For 16 crystals of three elements we have calculated the band gap, effective hole mass and effective electron mass with PBEsol, and the runs were done in FLEUR. The results are tabulated below. These runs used structures relaxed previously with r2SCAN.

| crystal | structure | band gap (eV) | hole mass (mₑ) | electron mass (mₑ) |
|---|---|---|---|---|
| ScAlO3 | R3c | 4.69 | 1.11 | 2.6 |
| Al2Si2O7 | Fd-3m | 3.65 | 1.41 | 0.4 |
| BaSr2O3 | Cmcm | 2.69 | 0.86 | 0.7 |
| Ca3SeS2 | P-3m1 | 2.03 | 0.48 | 0.4 |
| NaSrSb | half-Heusler | 1.47 | 3.34 | 0.2 |
| ScInN2 | I4_1/amd | 1.43 | 0.55 | 0.2 |
| In2TeS4 | I4/m | 1.41 | 2.21 | 0.3 |
| ScAgS2 | P3m1 | 1.40 | 0.44 | 0.9 |
| B2PN | P-4m2 | 1.10 | 0.31 | 0.3 |
| HfCoBi | half-Heusler | 1.00 | 0.38 | 1.5 |
| ZrCoBi | half-Heusler | 1.00 | 1.19 | 1.7 |
| NaIrS2 | P-3m1 | 0.99 | 0.89 | 0.4 |
| Li9Sb2As | Immm | 0.75 | 0.30 | 0.4 |
| KGeI3 | cubic perovskite | 0.41 | 0.04 | 0.1 |
| VFeBi | half-Heusler | 0.33 | 1.11 | 0.6 |
| B2PN | P3m1 | 0.32 | 0.33 | 0.4 |

The largest effective electron mass in the table belongs to ScAlO3 (2.6 mₑ), and the smallest to KGeI3 (0.1 mₑ). In this table there is no clear relation between effective electron mass and effective hole mass. Of the crystals listed, 3 contain bismuth. Their mean effective electron mass is 1.3 mₑ, whilst the others come to 0.6 mₑ.